# Computed elastic constant C33, volume per atom and transverse speed of sound of selected crystals of space group R3

This table covers 11 crystals of space group R3. For each of them it gives the elastic constant C33, volume per atom and transverse speed of sound. The values come from MACE-MPA-0 calculations run in MACE.

| crystal | C33 (GPa) | volume per atom (Å³) | transverse speed of sound (km/s) |
|---|---|---|---|
| MgTiZnSnO6 | 199 | 11.34 | 3.227 |
| Ni3PdSi4 | 242 | 11.94 | 2.735 |
| ZnCd5Se4S2 | 81 | 27.71 | 1.761 |
| Si5Ge2PbC4 | 186 | 14.94 | 2.746 |
| LiPb2BiO6 | 116 | 14.44 | 2.123 |
| Mg2Zn2GeSn3O12 | 223 | 11.40 | 3.239 |
| LiSn2BiO6 | 159 | 12.97 | 2.754 |
| KNaTaNbO6 | 72 | 14.71 | 2.680 |
| CaSc2SnO6 | 214 | 12.86 | 3.930 |
| Pt3RuSi3Ge | 220 | 14.38 | 1.406 |
| ZnCdGePbO6 | 164 | 12.32 | 2.284 |

Where the volume per atom is larger, the elastic constant C33 is mostly lower. An exception appears with Pt3RuSi3Ge and ZnCdGePbO6. With 14.38 Å³, Pt3RuSi3Ge has the larger volume per atom, while ZnCdGePbO6 has 12.32 Å³. The elastic constant C33 of Pt3RuSi3Ge, 220 GPa, is higher than the 164 GPa of ZnCdGePbO6. Compare Si5Ge2PbC4 with KNaTaNbO6. Their volumes per atom nearly match, 14.94 Å³ against 14.71 Å³. Their elastic constants C33, 186 GPa and 72 GPa, are clearly apart. Split the table into the 3 crystals that contain silicon and the others. The mean elastic constant C33 is 216 GPa in the first group. It is 154 GPa in the second.